# Formation energy and net spin moment per atom computed for crystals of space group R-3m

For 9 crystals of space group R-3m I have put together the formation energy and net spin moment per atom below. None of these numbers are measured. They come from PBEsol calculations run in SIESTA.

\begin{tabular}{lrr}
\hline
crystal & formation energy (eV/atom) & net moment per atom (μB) \\
\hline
CoW & 0.2962 & 0.20 \\
Co3Ag2 & 0.2881 & 1.01 \\
Ni3Ag2 & 0.2346 & 0.34 \\
CoPd & 0.1155 & 1.07 \\
Mn2Fe3Co3 & 0.0397 & 2.07 \\
TiCr4C5 & -0.1545 & 0.42 \\
CdCoO2 & -0.8410 & 0.76 \\
CsCrS2 & -1.1055 & 0.75 \\
HfVO4 & -3.0126 & 0.17 \\
\hline
\end{tabular}

Knowing the net spin moment per atom of a crystal here tells you little about its formation energy. CoW has the highest formation energy in the table, at 0.2962 eV/atom. The lowest formation energy belongs to HfVO4, at −3.0126 eV/atom. Among the 5 crystals that contain cobalt, the formation energy averages −0.0203 eV/atom, while the other crystals average −1.0095 eV/atom.